**Crystals of four elements: bulk modulus and Young's modulus**

We calculated bulk modulus and Young's modulus for 12 crystals of four elements. All values come from MACE-MPA-0 calculations carried out in MACE.

| crystal | bulk modulus (GPa) | Young's modulus (GPa) |
|---|---|---|
| MnCo5NiPt (Immm) | 180.15 | 255.4 |
| Ti2PdPtSi2 (Pmn2_1) | 178.03 | 216.5 |
| Hf2NbMoC4 (Cmm2) | 275.66 | 158.0 |
| Gd2AlGaO6 (Cm) | 140.00 | 154.7 |
| SiGeS2O2 (Cmmm) | 92.47 | 143.7 |
| GdYH2O4 (Pm) | 111.83 | 141.8 |
| Mg3ZnSi4O12 (C2) | 90.73 | 134.8 |
| La2AlGa3Ni2 (Cmmm) | 75.32 | 103.6 |
| ZnCdC2O6 (R32) | 102.85 | 102.8 |
| Mg4TeSe2S (I-42m) | 46.82 | 46.2 |
| CuAgIBr (R3m) | 34.01 | 22.6 |
| CsSbH2O4 (P2_1) | 16.98 | 19.4 |

There is a general tendency for a higher Young's modulus to go with a higher bulk modulus. The tendency does not hold for Mg3ZnSi4O12 and ZnCdC2O6. Although the Young's modulus of Mg3ZnSi4O12 is higher (134.8 GPa compared with 102.8 GPa), its bulk modulus of 90.73 GPa is lower than the 102.85 GPa of ZnCdC2O6. The highest Young's modulus in the table belongs to MnCo5NiPt (255.4 GPa), the lowest to CsSbH2O4 (19.4 GPa).

The calculations describe the crystals as given, but they cannot show whether each one can be made, and some have so far existed only on paper.